# Crystals that contain ruthenium: densities of states near the Fermi level

For 12 crystals that contain ruthenium, the table gives the densities of states near the Fermi level as calculated with LDA using VASP 6.6.1. Before these calculations, the structures had been relaxed with PBE. The column of mean atomic mass is taken from the formula of each crystal.

```
crystal,mean atomic mass (u),DOS within 0.2 eV of the Fermi level (states/eV per atom)
Al2RuB6 (R-3m),24,0.4
NbRuO4 (Cmmm),43,0.7
LiCrRu2 (Heusler),65,0.8
RuBiO3 (R3c),72,0.7
Nb2RuC (P6_3/mmc),75,0.6
CuRu (C2/m),82,0.8
NbCo3Ru3Mo (Pm),84,0.9
Co4NiPtRu2 (P2/m),86,1.6
TiNi3Ru3W (Pmm2),89,1.0
Co3Ru3WMo (Pm),95,0.8
IrRuGe2 (Pmc2_1),110,0.5
Pt2RuTe6 (C2/m),140,0.5
```

No clear link between the density of states near the Fermi level and the mean atomic mass appears in these data. Crystals that contain cobalt, 3 in number, average 1.1 states/eV per atom in density of states near the Fermi level. The remaining ones average 0.7 states/eV per atom.